## Results of a calculation of bulk modulus, Young's modulus and maximum zone-centre phonon frequency without LO shift for crystals of space group C2

In a series of MACE 0.3.16 calculations with MACE-MPA-0+D3(BJ), the bulk modulus, Young's modulus and maximum zone-centre phonon frequency without LO shift were determined for 12 crystals of space group C2, and the table summarizes the outcome. Calculations of this kind do not show whether all of these crystals can actually be made, and some of them exist only on paper.

| crystal | bulk modulus (GPa) | Young's modulus (GPa) | max. phonon at Γ, no LO shift (cm⁻¹) |
|---|---|---|---|
| Ti2GeO6 | 14 | 35.3 | 872.32 |
| Si2GePbO8 | 18 | 38.4 | 1029.97 |
| SnSiO4 | 27 | 38.7 | 1111.25 |
| Na2Al2SeS3 | 37 | 29.1 | 448.26 |
| AlGaCu2Te2Se2 | 60 | 60.1 | 321.03 |
| In2Cu2TeS3 | 63 | 53.9 | 300.43 |
| Pb2CO6 | 76 | 69.6 | 972.65 |
| LiCuAg6O4 | 91 | 56.2 | 533.95 |
| Ge3SnO7 | 112 | 122.1 | 787.13 |
| Hf3Si3N8 | 175 | 145.1 | 877.94 |
| YScN2 | 195 | 356.2 | 627.38 |
| Zr3Hf3Si2O16 | 219 | 108.4 | 837.75 |

Of all the crystals listed, SnSiO4 shows the highest maximum zone-centre phonon frequency without LO shift (1111.25 cm⁻¹) and In2Cu2TeS3 the lowest (300.43 cm⁻¹). No evident connection between the bulk modulus and the maximum zone-centre phonon frequency without LO shift can be read from the table. Splitting the table into the 3 crystals that contain copper and the rest, we obtain mean maximum zone-centre phonon frequency without LO shift values of 385.14 cm⁻¹ and 840.52 cm⁻¹, respectively.